This table collects calculated volume per atom and density for 9 crystals of space group Cmcm that contain sulfur, obtained with PBE in VASP. Unlike the other columns, the mean atomic mass is not calculated but taken from the formula.

```
crystal  volume per atom (Å³)  mean atomic mass (u)  density (g/cm³)
BeS                      16.4                  20.5            2.081
Be2S                     15.1                  16.7            1.836
MgBeS3                   17.4                  25.9            2.466
In2SiS5                  23.5                  52.3            3.697
ZnS                      20.7                  48.7            3.910
MoS2                     18.1                  53.4            4.895
SbS                      23.6                  76.9            5.400
Sn2PbS3                  25.9                  90.1            5.770
BiS                      26.4                 120.5            7.581
```

Among these crystals, the volume per atom is largest for BiS (26.4 Å³) and smallest for Be2S (15.1 Å³). A larger volume per atom mostly goes with a higher mean atomic mass in this table. In2SiS5 and MoS2 are one exception to this tendency: In2SiS5 has the larger volume per atom (23.5 Å³ against 18.1 Å³), yet its mean atomic mass is lower (52.3 u against 53.4 u).